# Computed mean nearest-neighbour distance, formation energy and density for crystals that contain palladium

For 12 crystals that contain palladium, we calculated the mean nearest-neighbour distance, formation energy and density with PBEsol in Quantum ESPRESSO 7.5, and the results are collected in the table below. The mean atomic mass is not a calculated quantity but follows directly from the chemical formula.

```
crystal             mean nearest-neighbour distance (Å)  formation energy (eV/atom)  density (g/cm³)  mean atomic mass (u)
CoPdRu2Si8 (R3m)                                  2.372                       -0.38              5.7                  49.3
Cs2Pd2PtSe4 (Fmmm)                                2.745                       -0.73              6.5                 110.0
Ni3PdSi3Ge (Pm)                                   2.317                       -0.51              7.1                  54.9
LaPd2Si (R-3m)                                    2.660                       -0.84              8.1                  95.0
Pd4SiGe (C2/m)                                    2.446                       -0.56              9.3                  87.7
Fe2CoNi4Pd (Pmmm)                                 2.461                       -0.06              9.5                  64.0
Pd2Si (P6_3/mmc)                                  2.526                       -0.57              9.6                  80.3
NiPdGe (P-62m)                                    2.478                       -0.37              9.9                  79.2
Fe3CoAuPd (Amm2)                                  2.532                        0.05             11.5                  88.3
AlAuPd6 (P4/mmm)                                  2.710                       -0.35             12.2                 107.8
PdRh (R-3m)                                       2.667                        0.04             12.4                 104.7
PdPt (P4/mmm)                                     2.751                       -0.03             17.0                 150.8
```

With few exceptions, the mean nearest-neighbour distance is larger where the mean atomic mass is higher. Exceptions do occur. Pd4SiGe has a higher mean atomic mass than NiPdGe (87.7 u against 79.2 u), yet its mean nearest-neighbour distance is smaller (2.446 Å against 2.478 Å). Among the crystals listed, the largest mean nearest-neighbour distance is found for PdPt, at 2.751 Å, while Ni3PdSi3Ge has the smallest, at 2.317 Å.